# Crystals of space group P2_1/m compared by Debye temperature, Poisson's ratio, shear modulus and minimum optical phonon frequency

What follows is a table of Debye temperature, Poisson's ratio, shear modulus and minimum optical phonon frequency for 14 crystals of space group P2_1/m, all of it calculated with PET-MAD-S 1.6 in UPET.

```
crystal    elastic Debye temperature (K)  Poisson's ratio  shear modulus (GPa)  min. optical phonon at Γ (cm⁻¹)
CdSb2                             178.12            0.289                 18.6                               47
In6Se7                            198.77            0.291                 19.1                               22
SrAgBiSe3                         191.77            0.289                 19.6                               34
CuAg2Sn                           195.38            0.386                 21.5                               62
CaPbF4                            258.83            0.315                 22.2                               57
Ba2ZnAsN                          241.90            0.267                 25.7                               58
TiPdSi2                           318.68            0.382                 31.7                               75
NbMoTe3                           232.56            0.270                 32.2                               65
Al2CuAu                           293.96            0.323                 40.6                               60
GeSn2N4                           369.35            0.360                 42.5                               63
Ti2AlCu                           426.05            0.296                 51.3                              120
PdPtSi2                           356.73            0.307                 69.2                               58
ZrTi3Si4                          590.42            0.220                 92.7                              128
TiNbSi4                           594.11            0.230                 93.4                              149
```

I see a general tendency for the Debye temperature to be higher when the shear modulus is higher. It is a tendency, not a law. The tendency does not hold for NbMoTe3 compared with CaPbF4. Although the shear modulus of NbMoTe3 is higher (32.2 GPa against 22.2 GPa), its Debye temperature, 232.56 K, is lower than the 258.83 K of CaPbF4. The 4 crystals that contain titanium average 482.31 K in Debye temperature. The remaining ones average 251.74 K. TiNbSi4 has the highest Debye temperature here (594.11 K), while CdSb2 sits at the other end with 178.12 K.